Results for crystals of space group Pm that contain silicon: densities of states near the Fermi level

The table lists the densities of states near the Fermi level of 9 crystals of space group Pm that contain silicon, calculated with LDA in GPAW. Before the properties were calculated, each structure had been relaxed at the PBEsol level. The values of mean atomic mass were taken from the formulas and were not part of the computed results.

| crystal | DOS within 0.2 eV of the Fermi level (states/eV per atom) | mean atomic mass (u) |
|---|---|---|
| ZrPt3Si3Ge | 0.4 | 104.17 |
| Co3PtSiGe3 | 0.4 | 77.23 |
| TiPtIr2Si4 | 0.5 | 92.47 |
| TiNiIr2Si4 | 0.5 | 75.42 |
| Pt3IrSi4 | 0.2 | 111.22 |
| PdPt3Si4 | 0.2 | 100.50 |
| HfTi2Ni2Si3 | 1.0 | 59.48 |
| NiPdSiGe | 0.3 | 66.46 |
| Ti3PtSi4 | 0.6 | 56.38 |

When the crystals were compared pairwise, the one with the higher mean atomic mass usually had the lower density of states near the Fermi level. For TiPtIr2Si4 and NiPdSiGe, the relation was reversed: TiPtIr2Si4 had the higher mean atomic mass (92.47 u, compared with 66.46 u), yet its density of states near the Fermi level (0.5 states/eV per atom) was higher than that of NiPdSiGe (0.3 states/eV per atom).